Crystals that contain titanium and their formation energy and mean nearest-neighbour distance

Below you'll find 9 crystals that contain titanium with their formation energy and mean nearest-neighbour distance. These are calculated values. The method was r2SCAN, run in VASP.

| crystal | structure | formation energy (eV/atom) | mean nearest-neighbour distance (Å) |
|---|---|---|---|
| HfTiV2O8 | P1 | −3.109 | 1.86 |
| ZrHfTi6O16 | Pmmm | −3.455 | 1.97 |
| HfTiO4 | R-3m | −3.448 | 2.10 |
| Sr2Ti2O5 | P4/mmm | −3.215 | 2.13 |
| Ti3PO2 | P-3m1 | −1.967 | 2.22 |
| HfTiTa4Nb2C8 | P-1 | −0.844 | 2.22 |
| ZrTi2NiSi4 | Pm | −0.557 | 2.42 |
| HfTiV2Si4 | R3m | −0.326 | 2.50 |
| TiAu8 | I4/mmm | −0.112 | 2.85 |

Crystals with a larger mean nearest-neighbour distance mostly have a higher formation energy as well. It is a tendency, not a strict rule. HfTiO4 and HfTiV2O8 go against this. HfTiO4 has the larger mean nearest-neighbour distance, 2.10 Å against 1.86 Å. Yet its formation energy is lower, −3.448 eV/atom against −3.109 eV/atom. The mean nearest-neighbour distance ranges from 1.86 Å for HfTiV2O8 to 2.85 Å for TiAu8.